Crystals of space group I4/mmm: elastic constant C11 and lattice parameter a

Below are the elastic constant C11 and lattice parameter a for 6 crystals of space group I4/mmm, calculated with WC as implemented in SIESTA 5.4.2. The mean atomic mass in the table is not a calculated result but follows directly from the formula.

| crystal | mean atomic mass (u) | C11 (GPa) | a (Å) |
|---|---|---|---|
| NbSi2 | 49.69 | 262.7 | 3.26 |
| Mg3Sn2As2O2 | 54.69 | 135.9 | 4.20 |
| TiPb2O4 | 75.18 | 240.8 | 3.89 |
| BaCu2Se2 | 84.47 | 115.7 | 4.03 |
| BaAg2Se2 | 102.20 | 96.9 | 4.18 |
| BaAu2Se2 | 137.84 | 99.2 | 4.18 |

NbSi2 has the highest elastic constant C11 in the table at 262.7 GPa, while BaAg2Se2 has the lowest at 96.9 GPa. On the whole, a higher elastic constant C11 goes along with a lower mean atomic mass in this set.

The trend breaks for TiPb2O4 relative to Mg3Sn2As2O2, where a higher elastic constant C11 (240.8 GPa rather than 135.9 GPa) comes with a mean atomic mass that is higher, namely 75.18 u rather than 54.69 u. Averaged over the 3 entries that contain selenium, the elastic constant C11 is 103.9 GPa, while the remaining crystals average 213.1 GPa.